# Calculated minimum direct gaps of crystals that contain lanthanum

The minimum direct gaps of 17 crystals that contain lanthanum were calculated with revTPSS in VASP 6.6.1, and the results are collected in the following table. The calculations were performed on structures relaxed beforehand with PBE. No calculation is needed for the mean atomic mass, which follows from the composition given by the formula. Calculations of this kind do not show whether all of these crystals can be made, and some of them exist only on paper.

| crystal | structure | mean atomic mass (u) | minimum direct gap (eV) |
|---|---|---|---|
| LaAgO2 | R-3m | 69.69 | 3.16 |
| LaAlO3 | I4/mcm | 42.78 | 3.61 |
| LaScO3 | cubic perovskite | 46.37 | 2.79 |
| La2TiPbO6 | R-3 | 62.89 | 2.22 |
| LaScO3 | P3m1 | 46.37 | 3.76 |
| LaAuO2 | R-3m | 91.97 | 2.77 |
| LaClO | P4/nmm | 63.45 | 4.22 |
| LaSc2AlO6 | P3m1 | 35.18 | 3.20 |
| LaYAl2O6 | R32 | 37.78 | 4.70 |
| LaLuO3 | cubic perovskite | 72.38 | 2.38 |
| La2LuYO6 | P3m1 | 63.77 | 3.66 |
| RbLaCl4 | R-3m | 61.03 | 4.39 |
| LaY2NbO7 | Cmcm | 47.42 | 3.16 |
| CsLaCl4 | R-3m | 68.94 | 4.37 |
| LaYSc2O6 | P3m1 | 41.37 | 3.77 |
| RbLaMgMoO6 | F-43m | 44.06 | 2.05 |
| LaScO3 | Pnma | 46.37 | 4.10 |

No crystal in the table exceeds the minimum direct gap of LaYAl2O6 (4.70 eV), and none falls below that of RbLaMgMoO6 (2.05 eV). A comparison of the mean atomic mass and minimum direct gap columns reveals no consistent trend.